Here are 10 crystals with the half-Heusler structure. For each I give the Debye temperature, lattice parameter a, minimum direct gap and bulk modulus as I calculated them at the PBEsol level with Quantum ESPRESSO 7.5.

```
crystal,elastic Debye temperature (K),a (Å),minimum direct gap (eV),bulk modulus (GPa)
HfNF,439.3,5.1219,4.2,225.5
ZrNF,510.4,5.1502,3.8,214.8
ZrCoAs,444.6,5.7678,2.0,167.0
TiPtGe,326.4,5.9182,1.8,168.4
ZrCoSb,405.8,6.0255,1.8,151.7
TiNiGe,495.1,5.5917,1.4,161.1
TiGaAu,289.1,6.0181,0.9,133.8
HfInAu,257.1,6.3912,0.8,126.1
NbTlPt,247.4,6.2460,0.7,163.3
YPtSb,273.6,6.5250,0.3,111.1
```

I see a general trend: a larger lattice parameter a usually comes with a smaller minimum direct gap. Compare TiPtGe with TiNiGe. The lattice parameter a of TiPtGe is 5.9182 Å, that of TiNiGe 5.5917 Å, but the minimum direct gap of TiPtGe, 1.8 eV, is larger than that of TiNiGe, 1.4 eV.